The table lists band gap, density and mean nearest-neighbour distance for 11 crystals that contain oxygen, all calculated with r2SCAN in GPAW.

\begin{tabular}{lrrrr}
\hline
crystal & structure & band gap (eV) & density (g/cm³) & mean nearest-neighbour distance (Å) \\
\hline
BiO2 & fluorite & 0.00 & 9.9 & 2.3598 \\
La2SnPbO6 & P4/mmm & 0.00 & 7.6 & 2.2504 \\
Ca2TaBiO6 & Fm-3m & 2.25 & 6.2 & 2.1997 \\
SrZrO2 & R3m & 0.53 & 4.6 & 2.1358 \\
HfVO4 & P4/mmm & 0.00 & 8.2 & 2.1059 \\
Mg3NiO4 & Pm-3m & 2.80 & 4.4 & 2.0971 \\
ZnCdO2 & P-4m2 & 0.34 & 6.3 & 2.0333 \\
GeO & Cmce & 2.27 & 4.8 & 1.9288 \\
Al3WMo2O12 & C2/m & 0.00 & 6.0 & 1.8817 \\
Cu7AgO4 & P2/m & 0.74 & 6.3 & 1.8684 \\
LiAsO3 & R-3 & 4.45 & 4.5 & 1.8652 \\
\hline
\end{tabular}

The density hardly differs between Ca2TaBiO6 (6.2 g/cm³) and ZnCdO2 (6.3 g/cm³), yet the band gap does: 2.25 eV against 0.34 eV. Where the density is higher, the band gap tends to be smaller. ZnCdO2 goes against this: its density is higher than that of Al3WMo2O12 (6.3 g/cm³ against 6.0 g/cm³), yet its band gap of 0.34 eV is larger than the 0.00 eV of Al3WMo2O12.